The maximum gap near the Fermi level, distance to the site's neighbours and change in volume per atom of barium-doped crystals that contain sulfur

Here we collect 6 barium-doped crystals that contain sulfur and list their maximum gap near the Fermi level, distance to the site's neighbours and change in volume per atom. All values were calculated with r2SCAN, using VASP.

```
crystal	crystal structure	defect	max. gap near the Fermi level (eV)	mean distance to neighbours (Å)	change in volume (%)
RbYS2	R-3m	Ba-doped, cell of 28 atoms	2.596	3.2201	-1.457
KNiPS4	P4_2/mnm	Ba-doped, cell of 28 atoms	0.301	3.3088	-0.756
KLaSiS4	P2_1/m	Ba-doped, cell of 28 atoms	2.874	3.1564	1.209
Sr4Te3S	Pm-3m	Ba-doped, cell of 32 atoms	2.241	3.3643	1.214
SrS	rock salt	Ba-doped, cell of 32 atoms	2.873	3.1058	1.282
Na2PS3	C2/m	Ba-doped, cell of 36 atoms	2.805	3.0772	4.924
```

In most cases, going to a crystal with a larger maximum gap near the Fermi level brings a smaller distance to the site's neighbours. Ba-doped KLaSiS4 and Ba-doped Na2PS3 run against this: Ba-doped KLaSiS4 has the larger maximum gap near the Fermi level (2.874 eV against 2.805 eV), yet its distance to the site's neighbours is larger (3.1564 Å against 3.0772 Å). If we sort the table by distance to the site's neighbours, Ba-doped Sr4Te3S comes out on top with 3.3643 Å and Ba-doped Na2PS3 at the bottom with 3.0772 Å.